We calculated the mean nearest-neighbour distance and surface energy of 10 films with (10-10) faces with PET-OMat-S, using UPET. The results are listed below.

| crystal | crystal structure | film | mean nearest-neighbour distance (Å) | surface energy (J/m²) |
|---|---|---|---|---|
| ZrSiC2(10-10) | P6_3mc | 8.5 Å | 1.93 | 0.91 |
| NbN(10-10) | NiAs type | 10.1 Å | 2.18 | 1.54 |
| ZnHgS2(10-10) | P6_3mc | 6.8 Å | 2.35 | 0.24 |
| AlCo(10-10) | R-3m | 3.9 Å | 2.35 | 1.69 |
| NiCu(10-10) | R-3m | 3.6 Å | 2.41 | 2.05 |
| Pt2Si(10-10) | P-62m | 11.2 Å | 2.42 | 1.37 |
| Cu5W(10-10) | P6_322 | 7.8 Å | 2.49 | 2.08 |
| Ti(10-10) | hcp | 5.1 Å | 2.77 | 1.81 |
| MnTe(10-10) | NiAs type | 14.6 Å | 2.82 | 0.38 |
| InAg3(10-10) | P-3m1 | 5.2 Å | 2.85 | 0.47 |

Knowing the surface energy of a crystal in this table tells little about its mean nearest-neighbour distance.